# On the maximum atomic spin moment and gap between filled and empty levels of point defects in crystals that contain bromine

PBEsol calculations in GPAW 26.7.0 give the maximum atomic spin moment and gap between filled and empty levels shown below for 17 point defects in crystals that contain bromine.

```
crystal,crystal structure,defect,max. spin moment of an atom (μB),gap between filled and empty levels (eV)
Cs3I2Br,Cmmm,"I vacancy, cell of 23 atoms",0.005,0.00
Cs6BrCl5,Cmmm,10% Se,0.343,0.00
Li2IBr,P3m1,"Br vacancy, cell of 35 atoms",0.029,0.71
ZnH8Br2N4,C2/m,"Si-doped, cell of 30 atoms",0.202,0.32
Pb2CBr2O3,P4/mbm,"Se-doped, cell of 32 atoms",0.261,0.00
Ba2BrClF2,P4mm,"H interstitial, cell of 25 atoms",0.208,1.48
Cs2SnBr6,Fm-3m,"Cs vacancy, cell of 35 atoms",0.029,0.00
Cs2IBr,I4/mmm,"Se-doped, −0.8% biaxial strain in the (001) plane, cell of 32 atoms",0.329,0.00
Li3Ag3BrCl5,P3m1,"Ag vacancy (site 2 of 3), cell of 35 atoms",0.093,0.00
Cs3ZnBr5,I4/mcm,"Ga-doped, cell of 36 atoms",0.265,0.28
Li5BrCl4,Immm,"Cl interstitial, cell of 31 atoms",0.213,0.44
Cs5Br2Cl3,Cmmm,"Br vacancy, cell of 29 atoms",0.012,0.00
CsAgBr2,Cmcm,"Te-doped, cell of 32 atoms",0.160,0.00
NaBr,rock salt,"Br vacancy, cell of 31 atoms",0.012,0.03
RbMgHBr2,Pmmm,"Br vacancy, cell of 29 atoms",0.025,0.61
Ag2BrCl,R-3m,"Hg-doped, cell of 28 atoms",0.233,0.00
RbBr,rock salt,25% S,0.455,0.00
```

With 0.455 μB, RbBr with 25% S tops the table in maximum atomic spin moment. At the bottom is the I vacancy in Cs3I2Br, with 0.005 μB. The gap between filled and empty levels and the maximum atomic spin moment show no clear relation in this table.